# Table of volume per atom, density and formation energy: crystals that contain lead

I used VASP with PBEsol to calculate the volume per atom, density and formation energy of the 13 crystals that contain lead in this table.

| crystal | volume per atom (Å³) | density (g/cm³) | formation energy (eV/atom) |
|---|---|---|---|
| Ba2ZrPbO6 (I4/m) | 15.014 | 7.400 | −2.6332 |
| BaSrZrPbO6 (Pmmm) | 14.867 | 6.918 | −2.5670 |
| TiAl2PbO6 (I-42m) | 9.990 | 6.732 | −2.4806 |
| HfPbO2 (R3m) | 18.111 | 9.574 | −1.9865 |
| HfAg2PbS4 (C2/m) | 22.021 | 6.878 | −0.7035 |
| Pb3TeSe2 (P2/m) | 30.109 | 8.338 | −0.4667 |
| ZnHg2PbSe4 (R3m) | 29.236 | 7.026 | −0.2940 |
| LaZn3SiPb (P6_3/mmc) | 20.520 | 7.692 | −0.0437 |
| CdPb3 (Cu3Au type) | 28.193 | 10.808 | 0.0400 |
| Ge5Pb (I-4m2) | 25.544 | 6.179 | 0.1381 |
| Ge5Pb (P2_1) | 22.618 | 6.979 | 0.1786 |
| AgPbAs (P4_2/mmc) | 27.373 | 7.886 | 0.2215 |
| Si4Sn5Pb7 (P3m1) | 33.049 | 6.771 | 0.3421 |

Si4Sn5Pb7 has the largest volume per atom in the table, 33.049 Å³, and TiAl2PbO6 has the smallest volume per atom, 9.990 Å³. On the whole, the formation energy is higher where the volume per atom is larger.

Pb3TeSe2 and Ge5Pb (P2_1) go against this. Pb3TeSe2 has the larger volume per atom of the two, 30.109 Å³ compared with 22.618 Å³, but its formation energy, −0.4667 eV/atom, is lower than the 0.1786 eV/atom of Ge5Pb (P2_1). Mean volume per atom: 14.495 Å³ for the 4 crystals that contain oxygen, 26.518 Å³ for the others.